Results for point defects in crystals that contain arsenic: change in volume per atom and distance to the site's neighbours

Each of the 7 point defects in crystals that contain arsenic in the table has its change in volume per atom and distance to the site's neighbours listed, as calculated with r2SCAN in GPAW 26.7.0.

| crystal | crystal structure | defect | change in volume (%) | mean distance to neighbours (Å) |
|---|---|---|---|---|
| Al5GaAs6 | Cm | Ge-doped, cell of 36 atoms | 0.286 | 2.44 |
| Ga2SbAs | P3m1 | 25% S | 0.561 | 2.52 |
| AlGaSbAs | Pm | 12.5% Ge | 0.556 | 2.60 |
| In3AsP2 | P-3m1 | 16.7% Cd | -0.503 | 2.79 |
| Ga4B2Sb3As3 | P3m1 | 25% Sn | 4.508 | 2.93 |
| YCuAsP | P4/nmm | 25% Pb | 3.897 | 2.95 |
| Ca2Y2As2C | P-6m2 | 25% Se | 0.035 | 3.03 |

Knowing the distance to the site's neighbours of a crystal in this table tells little about its change in volume per atom. Of the crystals in the table, 4 contain gallium. Their mean distance to the site's neighbours is 2.62 Å, and that of the others is 2.92 Å.